**Films with (110) faces: mean nearest-neighbour distance and surface energy**

This table holds calculated mean nearest-neighbour distance and surface energy for 18 films with (110) faces. The calculations used SevenNet-0 and were run in SevenNet 0.13.0.

| crystal | crystal structure | film | mean nearest-neighbour distance (Å) | surface energy (J/m²) |
|---|---|---|---|---|
| Na2ClF(110) | P4/mmm | 13.3 Å | 2.504 | 0.063 |
| HgZnTe2(110) | I-42d | 8.9 Å | 2.681 | 0.129 |
| LiCl(110) | rock salt | 19.7 Å | 2.495 | 0.317 |
| SiO2(110) | C222_1 | 4.4 Å | 1.639 | 0.535 |
| ZnGeP2(110) | I-42d | 9.7 Å | 2.335 | 0.604 |
| Ga2FePt(110) | P4/mmm | 6.3 Å | 2.580 | 0.955 |
| AlPd(110) | CsCl type | 12.9 Å | 2.620 | 0.977 |
| ZnGaNi2(110) | P4/mmm | 8.1 Å | 2.465 | 1.145 |
| AlNiAg(110) | I4mm | 8.5 Å | 2.480 | 1.292 |
| ZrVMnOs(110) | F-43m | 4.4 Å | 2.507 | 1.499 |
| NiCu(110) | P4/mmm | 14.2 Å | 2.483 | 1.680 |
| HfNbC2(110) | P4/mmm | 6.9 Å | 2.238 | 1.751 |
| Al2CoRh(110) | P4/mmm | 6.2 Å | 2.483 | 2.082 |
| ZrN(110) | rock salt | 8.0 Å | 2.214 | 2.120 |
| Al2CoRu(110) | Heusler | 6.2 Å | 2.477 | 2.200 |
| Co(110) | fcc | 12.4 Å | 2.454 | 2.271 |
| Mn2AlW(110) | Heusler | 8.3 Å | 2.515 | 2.314 |
| NiW(110) | P4/mmm | 5.6 Å | 2.549 | 3.344 |

No clear link between the surface energy and the mean nearest-neighbour distance is seen here. The largest mean nearest-neighbour distance is found for HgZnTe2(110), with 2.681 Å. The smallest is found for SiO2(110), with 1.639 Å.